## Band gap, electron affinity and ionisation energy of films with (10-10) faces

Listed below are 6 films with (10-10) faces together with their band gap, electron affinity and ionisation energy. These values were obtained from calculations with revPBE performed in GPAW. The calculations used structures that had previously been relaxed with PBE.

| crystal | crystal structure | film | band gap (eV) | electron affinity (eV) | ionisation energy (eV) |
|---|---|---|---|---|---|
| InP(10-10) | wurtzite | 14.6 Å | 0.9 | 4.15 | 5.078 |
| BeTe(10-10) | wurtzite | 13.8 Å | 3.1 | 2.08 | 5.191 |
| MgCd2Se3(10-10) | P6_3mc | 3.8 Å | 2.3 | 3.32 | 5.593 |
| CdS(10-10) | wurtzite | 10.9 Å | 1.6 | 4.38 | 5.939 |
| C(10-10) | P6_3/mmc | 13.1 Å, H-capped | 1.9 | 0.88 | 2.807 |
| GaP(10-10) | wurtzite | 10.1 Å | 1.6 | 3.57 | 5.161 |

Among these crystals, InP(10-10) had the smallest band gap (0.9 eV) and BeTe(10-10) the largest (3.1 eV). Crystals with a larger electron affinity generally had a smaller band gap. This did not hold for BeTe(10-10) and C(10-10). The electron affinity of BeTe(10-10), 2.08 eV, exceeded that of C(10-10), 0.88 eV, but the band gap of BeTe(10-10) was larger, at 3.1 eV against 1.9 eV.